Computed effective electron mass and minimum direct gap of crystals of four elements

For 8 crystals of four elements we computed the effective electron mass and minimum direct gap at the PBEsol level in FLEUR. The results are given in the following table. The geometries come from an earlier relaxation with LDA. The mean atomic mass is not a calculated result. It follows directly from the formula.

```
crystal    structure  electron mass (mₑ)  minimum direct gap (eV)  mean atomic mass (u)
Cs2LiYF6       Fm-3m                0.44                    7.884                    48
Cs2NaYF6       Fm-3m                0.44                    7.522                    49
Cs2KYF6        Fm-3m                0.46                    7.004                    51
Cs2YAgF6       Fm-3m                0.48                    3.443                    58
Mg4ZnCdO6       P2/m                0.30                    2.752                    31
LuGaIn2O6         R3                0.25                    2.290                    57
Ba2ZrPbO6     P4/mmm                0.30                    2.082                    67
Mg4CdHgO6       P2/m                0.26                    1.472                    42
```

The effective electron mass is largest for Cs2YAgF6 (0.48 mₑ) and smallest for LuGaIn2O6 (0.25 mₑ). Crystals with a larger effective electron mass tend to have a larger minimum direct gap as well, though not in every case. For Cs2YAgF6 against Cs2LiYF6 it works the other way: the larger effective electron mass belongs to Cs2YAgF6 (0.48 mₑ against 0.44 mₑ), but the minimum direct gap of Cs2YAgF6 is smaller (3.443 eV against 7.884 eV). The mean effective electron mass is 0.28 mₑ for the group of 4 crystals that contain oxygen, against 0.46 mₑ outside that group.